Calculated mean nearest-neighbour distance, formation energy and net spin moment per atom for crystals of space group P4/mmm

This table gives the mean nearest-neighbour distance, formation energy and net spin moment per atom of 16 crystals of space group P4/mmm. The values are results of calculations with PBEsol in VASP 6.6.1. The mean atomic mass in the table was not computed. It is fixed by the chemical formula.

| crystal | mean nearest-neighbour distance (Å) | formation energy (eV/atom) | net moment per atom (μB) | mean atomic mass (u) |
|---|---|---|---|---|
| MnAg3 | 2.83 | 0.21 | 0.000 | 95 |
| La2NiSnO6 | 2.10 | -2.35 | 0.069 | 55 |
| Na5NiC2S | 2.27 | 0.41 | 0.111 | 26 |
| VZn2Ge | 2.63 | -0.03 | 0.151 | 64 |
| Ba2CeCrS6 | 2.60 | -1.41 | 0.270 | 66 |
| BaSr2Ru3O9 | 2.12 | -1.87 | 0.283 | 51 |
| KZr2FeO6 | 2.19 | -2.23 | 0.500 | 37 |
| FeNi5PdRe | 2.51 | 0.03 | 0.560 | 80 |
| BaMnSO2 | 2.25 | -1.57 | 0.648 | 51 |
| Mn2Ni9Pt | 2.48 | -0.07 | 0.986 | 69 |
| Al2Fe6C | 2.15 | -0.22 | 1.091 | 45 |
| Mn2Cd3Ni | 2.77 | 0.25 | 1.121 | 84 |
| Fe6CoNi5 | 2.47 | -0.03 | 1.655 | 57 |
| MnHg | 2.82 | 0.33 | 1.891 | 128 |
| Fe5Co3Pd2 | 2.48 | -0.01 | 1.990 | 67 |
| Fe13Co3 | 2.42 | -0.01 | 2.250 | 56 |

At the top of the range lies Fe13Co3, with a net spin moment per atom of 2.250 μB. At the bottom lies MnAg3, with 0.000 μB. Knowing the net spin moment per atom of a crystal in this table does not tell us much about its formation energy. The mean net spin moment per atom is 1.965 μB among the 3 crystals that contain cobalt. It is 0.591 μB among all other entries.